For 8 crystals of space group P2 that contain silicon the calculated density of states near the Fermi level and lattice parameter b are given below. The calculations used r2SCAN and were run in the unnamed code.

| crystal | DOS within 0.2 eV of the Fermi level (states/eV per atom) | b (Å) |
|---|---|---|
| Si4GeSn3 | 0.01 | 5.922 |
| TiVWSi6 | 0.37 | 6.412 |
| TiNbWSi6 | 0.32 | 6.501 |
| ZrTaVSi6 | 0.25 | 6.579 |
| ZrTiWSi6 | 0.24 | 6.585 |
| ZrTaMoSi6 | 0.27 | 6.592 |
| ZrTaNbSi6 | 0.21 | 6.671 |
| ZrTiTaSi6 | 0.28 | 6.673 |

The highest density of states near the Fermi level in the table belongs to TiVWSi6 (0.37 states/eV per atom), the lowest to Si4GeSn3 (0.01 states/eV per atom). Sorting by density of states near the Fermi level does not bring the lattice parameters b into any recognisable order.